### Density, minimum direct gap and mean nearest-neighbour distance for a set of crystals of space group P6_3/mmc

The values of density, minimum direct gap and mean nearest-neighbour distance in this table are calculated, not measured. They come from WC runs in SIESTA for 11 crystals of space group P6_3/mmc. Mean atomic masses are taken from the formulas.

```
crystal  density (g/cm³)  mean atomic mass (u)  minimum direct gap (eV)  mean nearest-neighbour distance (Å)
InAgO2               7.1                 63.67                    0.895                               2.1067
VZn3N3               5.8                 41.30                    0.531                               1.8822
CuScO2               4.6                 35.12                    2.437                               1.8989
SrO                  4.3                 51.81                    2.658                               2.4506
RbO                  4.1                 50.73                    2.207                               2.2073
AlN                  3.4                 20.49                    3.556                               1.9116
GeO2                 2.7                 34.88                    2.054                               1.7383
CaHCl                2.6                 25.51                    3.577                               2.4451
Na3As                2.4                 35.97                    0.152                               2.9512
Si                   2.3                 28.09                    0.942                               2.3610
TiO2                 1.8                 26.62                    3.321                               1.8074
```

The density ranges from 1.8 g/cm³ for TiO2 to 7.1 g/cm³ for InAgO2. Where the density is higher, the mean atomic mass is mostly higher too.

AlN and Na3As do not fit the tendency. The density is 3.4 g/cm³ for AlN and 2.4 g/cm³ for Na3As. The mean atomic mass is 20.49 u for AlN and 35.97 u for Na3As, so the mean atomic mass of AlN is lower. Na3As is the less dense of the two, even with heavier atoms. Its volume per atom is 25.11 Å³, while that of AlN is 9.86 Å³. As density is mean atomic mass divided by volume per atom, the volume difference decides it.